Calculations with rev-vdW-DF2 in Quantum ESPRESSO gave the band gaps of 14 crystals of space group Pm that contain oxygen, which are collected in this table. The column of mean atomic mass was derived from the formulas alone.

```
crystal       band gap (eV)  mean atomic mass (u)
TaMoO4                0.000                 56.82
WSiBi2O8              1.673                 63.16
Au2C2SN2O             1.592                 61.75
WSiAs2O8              2.134                 40.81
CuSnO2                0.000                 53.56
Cr3WO12               1.113                 33.24
SiAs2TeO8             1.571                 36.13
Mo3TeO12              0.000                 37.96
Mg2CdSn5O8            0.333                 55.16
Cr2ReMoO12            0.000                 36.13
WSiSb2O8              1.996                 48.62
WMoBr4O4              0.915                 66.34
Sn4Te2Se3SO2          0.000                 85.92
Ag2C2SN2O             1.968                 39.48
```

The mean atomic masses did not follow the band gaps in any clear way.